Density, Poisson's ratio and maximum zone-centre phonon frequency without LO shift for a set of crystals of space group P2/m

The table lists density, Poisson's ratio and maximum zone-centre phonon frequency without LO shift for 10 crystals of space group P2/m, calculated with PET-OMat-S+D3(BJ) in UPET 0.3.1.

| crystal | density (g/cm³) | Poisson's ratio | max. phonon at Γ, no LO shift (cm⁻¹) |
|---|---|---|---|
| GeSnS4 | 4.1 | 0.262 | 364 |
| Bi2Sb2Te5Se | 7.2 | 0.309 | 160 |
| Sb4Te3Se3 | 6.3 | 0.257 | 182 |
| ZrSnS4 | 4.2 | 0.260 | 332 |
| LiInBi8Te14 | 7.7 | 0.300 | 241 |
| PtSnS4 | 6.2 | 0.231 | 337 |
| BiSbTe3 | 7.2 | 0.302 | 153 |
| ZrSn3S8 | 4.3 | 0.255 | 336 |
| TaBiBr8 | 5.3 | 0.288 | 249 |
| BiSbTeSe2 | 7.0 | 0.285 | 175 |

No crystal in the table exceeds GeSnS4 in maximum zone-centre phonon frequency without LO shift (364 cm⁻¹), and none falls below BiSbTe3 (153 cm⁻¹). On the whole, the density is lower for crystals whose maximum zone-centre phonon frequency without LO shift is higher. The tendency fails for LiInBi8Te14 compared with BiSbTeSe2. Its maximum zone-centre phonon frequency without LO shift is higher (241 cm⁻¹ against 175 cm⁻¹), but its density is higher (7.7 g/cm³ against 7.0 g/cm³). A further exception is PtSnS4 compared with ZrSnS4. The maximum zone-centre phonon frequency without LO shift of PtSnS4 (337 cm⁻¹) is higher than that of ZrSnS4 (332 cm⁻¹), but its density (6.2 g/cm³) is higher than that of ZrSnS4 (4.2 g/cm³). Averaged over the 4 crystals that contain sulfur, the maximum zone-centre phonon frequency without LO shift is 342 cm⁻¹, against 193 cm⁻¹ for the rest. ZrSnS4 and PtSnS4 have nearly the same maximum zone-centre phonon frequency without LO shift (332 cm⁻¹ and 337 cm⁻¹) but clearly different densities (4.2 g/cm³ and 6.2 g/cm³).